**Calculated lattice parameter a and minimum optical phonon frequency for crystals of space group R-3m that contain tellurium**

Here we give calculated lattice parameter a and minimum optical phonon frequency for 9 crystals of space group R-3m that contain tellurium. All values come from r2SCAN+D3(BJ) runs in VASP.

| crystal | a (Å) | min. optical phonon at Γ (cm⁻¹) |
|---|---|---|
| In2Te3 | 4.2706 | -39 |
| ZrTe2 | 3.9763 | 15 |
| Bi2Te2Se | 4.3027 | 37 |
| Bi2Te3 | 4.3943 | 39 |
| BeTe | 3.9474 | 44 |
| Sb2Te3 | 4.2790 | 48 |
| As2Te2Se | 3.9451 | 52 |
| P2Te2Se | 3.8052 | 61 |
| MgTe | 4.6176 | 63 |

Within this set, lattice parameter a and minimum optical phonon frequency appear unrelated. The 3 crystals that contain selenium have a mean lattice parameter a of 4.0177 Å, the others 4.2475 Å.

For the phonon table, negative values indicate imaginary frequencies, which tell us the structure is not stable in this arrangement.